Calculated distance to the site's neighbours, density of states near the Fermi level and change in volume per atom of point defects in crystals that contain nitrogen

I calculated the distance to the site's neighbours, density of states near the Fermi level and change in volume per atom for 17 point defects in crystals that contain nitrogen with rSCAN, using VASP 6.6.1, and list the results below.

```json
[
  {"crystal": "ZrTiN2", "crystal structure": "R-3m", "defect": "25% W", "mean distance to neighbours (Å)": 2.17, "DOS within 0.4 eV of the Fermi level (states/eV per atom)": 0.41, "change in volume (%)": -2.52},
  {"crystal": "ZrN", "crystal structure": "rock salt", "defect": "12.5% V", "mean distance to neighbours (Å)": 2.25, "DOS within 0.4 eV of the Fermi level (states/eV per atom)": 0.28, "change in volume (%)": -2.29},
  {"crystal": "ZrHf5N6", "crystal structure": "P-6m2", "defect": "20% W", "mean distance to neighbours (Å)": 2.19, "DOS within 0.4 eV of the Fermi level (states/eV per atom)": 0.31, "change in volume (%)": -2.25},
  {"crystal": "Zr2HfN3", "crystal structure": "P-3m1", "defect": "25% Nb", "mean distance to neighbours (Å)": 2.24, "DOS within 0.4 eV of the Fermi level (states/eV per atom)": 0.27, "change in volume (%)": -2.14},
  {"crystal": "Hf3TiCN3", "crystal structure": "P4mm", "defect": "8.33% Nb", "mean distance to neighbours (Å)": 2.25, "DOS within 0.4 eV of the Fermi level (states/eV per atom)": 0.30, "change in volume (%)": -0.53},
  {"crystal": "Zr3MoN4", "crystal structure": "P-6m2", "defect": "Hf-doped, cell of 32 atoms", "mean distance to neighbours (Å)": 2.24, "DOS within 0.4 eV of the Fermi level (states/eV per atom)": 0.50, "change in volume (%)": -0.28},
  {"crystal": "ZrHf2Ti2N5", "crystal structure": "I4/mmm", "defect": "20% O", "mean distance to neighbours (Å)": 2.25, "DOS within 0.4 eV of the Fermi level (states/eV per atom)": 0.34, "change in volume (%)": -0.11},
  {"crystal": "RuMo7N8", "crystal structure": "P-3m1", "defect": "14.3% Nb", "mean distance to neighbours (Å)": 2.28, "DOS within 0.4 eV of the Fermi level (states/eV per atom)": 0.46, "change in volume (%)": 1.23},
  {"crystal": "Hf4TiN5", "crystal structure": "R-3m", "defect": "20% C", "mean distance to neighbours (Å)": 2.21, "DOS within 0.4 eV of the Fermi level (states/eV per atom)": 0.29, "change in volume (%)": 1.54},
  {"crystal": "Ta2W3CN4", "crystal structure": "P-6m2", "defect": "S-doped, cell of 40 atoms", "mean distance to neighbours (Å)": 2.32, "DOS within 0.4 eV of the Fermi level (states/eV per atom)": 0.36, "change in volume (%)": 1.55},
  {"crystal": "Hf4CN3", "crystal structure": "R-3m", "defect": "16.7% B", "mean distance to neighbours (Å)": 2.32, "DOS within 0.4 eV of the Fermi level (states/eV per atom)": 0.26, "change in volume (%)": 2.59},
  {"crystal": "Zr2HfCN2", "crystal structure": "P3m1", "defect": "25% P", "mean distance to neighbours (Å)": 2.45, "DOS within 0.4 eV of the Fermi level (states/eV per atom)": 0.29, "change in volume (%)": 3.56},
  {"crystal": "Ti6C5N", "crystal structure": "P-3m1", "defect": "16.7% Hf", "mean distance to neighbours (Å)": 2.25, "DOS within 0.4 eV of the Fermi level (states/eV per atom)": 0.19, "change in volume (%)": 3.87},
  {"crystal": "Zr2Hf2TiN5", "crystal structure": "R-3m", "defect": "20% B", "mean distance to neighbours (Å)": 2.33, "DOS within 0.4 eV of the Fermi level (states/eV per atom)": 0.38, "change in volume (%)": 4.11},
  {"crystal": "ZrV2CN2", "crystal structure": "P3m1", "defect": "25% S", "mean distance to neighbours (Å)": 2.60, "DOS within 0.4 eV of the Fermi level (states/eV per atom)": 0.63, "change in volume (%)": 9.20},
  {"crystal": "ZrTiVN3", "crystal structure": "P3m1", "defect": "16.7% Cl", "mean distance to neighbours (Å)": 2.70, "DOS within 0.4 eV of the Fermi level (states/eV per atom)": 0.54, "change in volume (%)": 11.27},
  {"crystal": "ZrHfN2", "crystal structure": "P-6m2", "defect": "25% Se", "mean distance to neighbours (Å)": 2.75, "DOS within 0.4 eV of the Fermi level (states/eV per atom)": 0.41, "change in volume (%)": 15.80}
]
```

On the whole, the distance to the site's neighbours rises with the change in volume per atom, though not for every pair. The tendency does not hold for Hf4TiN5 with 20% C and ZrN with 12.5% V. Although Hf4TiN5 with 20% C has the larger change in volume per atom, 1.54 % compared with -2.29 %, its distance to the site's neighbours of 2.21 Å is smaller than the 2.25 Å of ZrN with 12.5% V. I find the largest value of distance to the site's neighbours for ZrHfN2 with 25% Se, 2.75 Å, and the smallest for ZrTiN2 with 25% W, 2.17 Å.